Calculated electron affinity, ionisation energy and band gap of films that contain titanium

Calculated electron affinity, ionisation energy and band gap are given for 9 films that contain titanium, using r2SCAN as implemented in the unnamed plane-wave code. Prior to these calculations, the geometries were relaxed using PBEsol.

| crystal | crystal structure | film | electron affinity (eV) | ionisation energy (eV) | band gap (eV) |
|---|---|---|---|---|---|
| HfTiO4(100) | C2/m | 12.1 Å | 3.60 | 7.55 | 3.94 |
| TiO2(110) | – | 12 Å, O at the surface | 4.41 | 7.08 | 2.67 |
| TiCdCu2S4(100) | I-42m | 13.6 Å | 5.71 | 6.41 | 0.70 |
| CdTiO3(10-11) | R-3 | 8.7 Å | 3.20 | 6.38 | 3.19 |
| TiCrO4(100) | Pmn2_1 | 5.8 Å | 5.55 | 6.11 | 0.56 |
| TiVO4(010) | Pc | 9.1 Å | 5.42 | 5.71 | 0.29 |
| ZrTiPb2O6(010) | Amm2 | 4.0 Å | 3.44 | 5.19 | 1.74 |
| TiWO4(100) | Imm2 | 8.0 Å | 3.20 | 3.45 | 0.24 |
| TiNiO3(0001) | R-3 | 4.5 Å | 1.92 | 2.32 | 0.41 |

The highest ionisation energy in the table belongs to HfTiO4(100) (7.55 eV), the lowest to TiNiO3(0001) (2.32 eV). Crystals with a larger band gap tend to have a higher ionisation energy as well. An exception is ZrTiPb2O6(010), whose band gap of 1.74 eV exceeds that of TiCrO4(100) (0.56 eV), yet whose ionisation energy (5.19 eV) is lower than that of TiCrO4(100) (6.11 eV).